Computed density of states near the Fermi level, net spin moment per atom and maximum atomic orbital moment for crystals of three elements

Listed here are 16 crystals of three elements together with their density of states near the Fermi level, net spin moment per atom and maximum atomic orbital moment. All values were obtained from PBEsol+SOC calculations carried out in VASP. The geometries come from an earlier relaxation with PBEsol.

```
crystal	DOS within 0.2 eV of the Fermi level (states/eV per atom)	net moment per atom (μB)	max. orbital moment of an atom (μB)
BaMn2In2 (I4/mmm)	1.1	0.0	0.003
FeCo3B4 (Pm)	0.6	0.1	0.006
TiAlAg6 (Pmm2)	0.5	0.1	0.010
CaRh2O6 (P-31m)	0.8	0.2	0.012
YFe2Ge2 (I4/mmm)	1.0	0.2	0.016
CaCo2O6 (P-31m)	0.6	0.4	0.025
Co2AuSn (P4/mmm)	0.8	0.3	0.026
Fe2CoGe (F-43m)	0.5	1.2	0.051
BiFeO3 (R3c)	0.6	0.6	0.056
Co2NiSn (P4/mmm)	1.3	0.5	0.060
Fe2Ni3Pd3 (Pm)	1.0	1.0	0.062
Co6PdRu (Pmm2)	1.1	1.2	0.072
Co6NiPd (Pmm2)	1.0	1.4	0.074
CaMn2Bi2 (P-3m1)	1.2	1.7	0.078
Co2NiPt (P4/mmm)	1.1	1.1	0.094
Co2NiAg (P4/mmm)	1.4	1.0	0.103
```

Of the crystals listed, CaMn2Bi2 has the largest net spin moment per atom, at 1.7 μB, and BaMn2In2 has the smallest, at 0.0 μB. A larger net spin moment per atom tends to go with a larger maximum atomic orbital moment, although the relation is not strict.

The tendency does not hold for Fe2CoGe and Fe2Ni3Pd3: Fe2CoGe has the larger net spin moment per atom of the two, 1.2 μB against 1.0 μB, but its maximum atomic orbital moment, 0.051 μB, is smaller than that of Fe2Ni3Pd3, 0.062 μB. Co6PdRu likewise departs from the trend. Its net spin moment per atom (1.2 μB) is larger than that of Co2NiAg (1.0 μB), while its maximum atomic orbital moment, at 0.072 μB, is smaller than the 0.103 μB of Co2NiAg.